Table of ionisation energy, mean nearest-neighbour distance and minimum direct gap for films with (100) faces that contain arsenic

Values of ionisation energy, mean nearest-neighbour distance and minimum direct gap for 16 films with (100) faces that contain arsenic. They were calculated in the unnamed code with PBEsol.

```
crystal,crystal structure,film,ionisation energy (eV),mean nearest-neighbour distance (Å),minimum direct gap (eV)
KNa2AsO4(100),I-42m,11.5 Å,6.2,1.966,3.28
Al5As2P3(100),Imm2,7.9 Å,5.6,2.357,1.28
AlGa4As3P2(100),I-4m2,3.9 Å,5.4,2.340,1.60
KAg2AsO4(100),I-42m,5.9 Å,5.3,1.950,0.86
Ga2InAs3(100),Imm2,4.1 Å,5.2,2.434,1.67
AlIn4As3P2(100),I-4m2,6.3 Å,5.1,2.532,0.85
In2BAs3(100),Imm2,3.9 Å,5.0,2.206,1.30
Zn2GeSnAs4(100),I-4,14.4 Å,5.0,2.453,0.53
Ga5Sb3As2(100),Imm2,4.2 Å,5.0,2.488,1.26
FeAsSe(100),P2_1/c,10.7 Å,4.9,2.276,0.30
AlGaAg2As2I2(100),C2,9.2 Å,4.9,2.495,0.85
Ga5Sb3AsP(100),–,"8 Å, P at the surface",4.8,2.483,0.76
Al3BiAs2(100),I-4m2,4.2 Å,4.6,2.455,1.08
GaIn2Sb2As(100),Imm2,8.8 Å,4.6,2.582,0.83
CuAsS(100),Pnma,5.6 Å,4.6,2.219,0.35
Ca4As2O(100),I4/mmm,9.0 Å,3.0,2.548,0.75
```

The minimum direct gap follows the ionisation energy in most cases. A higher ionisation energy tends to mean a larger minimum direct gap. Compare Zn2GeSnAs4(100) with Al3BiAs2(100). Zn2GeSnAs4(100) has the higher ionisation energy (5.0 eV against 4.6 eV), but its minimum direct gap is smaller (0.53 eV against 1.08 eV). The ionisation energy of KNa2AsO4(100) is 6.2 eV, the highest here. The ionisation energy of Ca4As2O(100) is 3.0 eV, the lowest here.